**Results for crystals that contain nickel: longitudinal speed of sound, bulk modulus, Poisson's ratio and volume per atom**

Here I collect 8 crystals that contain nickel together with their longitudinal speed of sound, bulk modulus, Poisson's ratio and volume per atom. All values come from my own PET-OMat-S calculations in UPET 0.3.1.

| crystal | structure | longitudinal speed of sound (km/s) | bulk modulus (GPa) | Poisson's ratio | volume per atom (Å³) |
|---|---|---|---|---|---|
| SrNi5 | P6/mmm | 5.061 | 114 | 0.291 | 14.378 |
| Hf3Co4Ni2Si6 | Fmmm | 5.841 | 181 | 0.292 | 13.411 |
| FeCoNiPt | P2/m | 5.050 | 193 | 0.299 | 12.471 |
| CoNi6Pd | P4/mmm | 5.741 | 195 | 0.305 | 11.398 |
| Ni3Pd2PtRu2 | Pmm2 | 5.093 | 206 | 0.322 | 13.350 |
| Ni2Pd2Si3Ge | Pm | 5.420 | 142 | 0.338 | 14.047 |
| NiCu2Ag | P2/m | 4.705 | 142 | 0.344 | 13.025 |
| Ni2PtIrSi2 | P3m1 | 4.534 | 167 | 0.355 | 13.424 |

Of the crystals in the table, Ni3Pd2PtRu2 has the highest bulk modulus (206 GPa) and SrNi5 the lowest (114 GPa). As a rough rule, the larger the volume per atom, the lower the bulk modulus, with some exceptions. Compare Hf3Co4Ni2Si6 and NiCu2Ag. The volume per atom is 13.411 Å³ for Hf3Co4Ni2Si6 and 13.025 Å³ for NiCu2Ag, the bulk modulus 181 GPa and 142 GPa. Here the crystal with the larger volume per atom has the higher bulk modulus, contrary to the trend. The mean bulk modulus is 190 GPa for the 3 crystals that contain cobalt and 154 GPa for all others.

Whether all of these crystals can actually be made is not something these calculations reveal, and some are known only on paper.